# Calculated minimum direct gap and effective hole mass for crystals of space group C2

We look at 8 crystals of space group C2 in this table. The minimum direct gap and effective hole mass were calculated with PBE, using CP2K 2026.2. We did not relax the structures with the same method. That step was done with PBEsol. Unlike the other columns, the mean atomic mass depends only on the formula.

| crystal | mean atomic mass (u) | minimum direct gap (eV) | hole mass (mₑ) |
|---|---|---|---|
| Al3InCd2Se8 | 75.17 | 1.75 | 0.39 |
| Si2GeSn3N8 | 42.64 | 1.27 | 1.47 |
| HfCdSi2O7 | 41.73 | 3.91 | 2.23 |
| LuScSi2O7 | 35.28 | 4.91 | 3.09 |
| Li4YTaO6 | 32.80 | 4.09 | 1.79 |
| ScInSi2O7 | 29.81 | 3.64 | 2.35 |
| Si3SnO8 | 27.58 | 3.64 | 3.46 |
| ZrSi2O6 | 27.04 | 5.56 | 3.98 |

ZrSi2O6 has the largest effective hole mass in the table, at 3.98 mₑ. Al3InCd2Se8 has the smallest effective hole mass, at 0.39 mₑ. In most cases a larger effective hole mass goes with a lower mean atomic mass. The tendency does not always hold. For HfCdSi2O7 the effective hole mass is 2.23 mₑ, for Li4YTaO6 it is 1.79 mₑ. The mean atomic mass of HfCdSi2O7 is 41.73 u, which is higher than the 32.80 u of Li4YTaO6.